Calculated defect formation energy and outward shift of the neighbours of point defects in crystals that contain arsenic

Scope: 6 point defects in crystals that contain arsenic. Quantities: defect formation energy and outward shift of the neighbours. Method: r2SCAN, run in the unnamed plane-wave code.

| crystal | crystal structure | defect | defect formation energy (eV) | mean outward shift of neighbours (Å) |
|---|---|---|---|---|
| GaInBAs3 | P3m1 | In-on-Ga antisite, cell of 24 atoms | 0.597 | 0.118 |
| Ga7Sb4As3 | Cm | As-on-Ga antisite (site 1 of 7), cell of 28 atoms | 1.817 | 0.125 |
| GaB2As2N | P3m1 | B-on-Ga antisite, cell of 54 atoms | 1.992 | -0.286 |
| Ga2In3As3P2 | R3m | P-on-Ga antisite (next to 4 As), cell of 30 atoms | 2.651 | 0.038 |
| Ga2SbAs | R3m | Sb vacancy, cell of 51 atoms | 2.770 | -0.333 |
| Al5Ga3AsP7 | R3m | P vacancy (site 3 of 7), cell of 47 atoms | 4.025 | -0.153 |

The extremes of outward shift of the neighbours are 0.125 Å for the As-on-Ga antisite in Ga7Sb4As3 and -0.333 Å for the Sb vacancy in Ga2SbAs. Sorting by defect formation energy shows a tendency: a higher defect formation energy is usually paired with a smaller outward shift of the neighbours. One exception is the As-on-Ga antisite in Ga7Sb4As3 against the In-on-Ga antisite in GaInBAs3: the As-on-Ga antisite in Ga7Sb4As3 has the higher defect formation energy (1.817 eV against 0.597 eV), yet its outward shift of the neighbours is larger (0.125 Å against 0.118 Å).

Conventions: neutral defects, atoms exchanged with the pure elements.